The table below gives the calculated band gaps of 12 crystals of space group R3c, obtained with r2SCAN in Quantum ESPRESSO. Relaxation of the structures had been done with PBE ahead of these runs. The mean atomic mass is not a calculated result but follows from the formula.

| crystal | mean atomic mass (u) | band gap (eV) |
|---|---|---|
| LiAgF3 | 34 | 0.000 |
| LiAgCl3 | 44 | 0.000 |
| AgOsS3 | 79 | 0.000 |
| LiAgH3 | 24 | 0.000 |
| TiAlO3 | 25 | 0.000 |
| LiNbS3 | 39 | 1.040 |
| NaNbO3 | 33 | 3.251 |
| ZrMnO3 | 39 | 3.312 |
| LiTaO3 | 47 | 3.803 |
| LiNbO3 | 30 | 3.950 |
| ZrZnO3 | 41 | 4.214 |
| MgSiO3 | 20 | 5.714 |

In this table there is no clear relation between band gap and mean atomic mass. The mean band gap is 3.463 eV for the 7 crystals that contain oxygen and 0.208 eV for the others.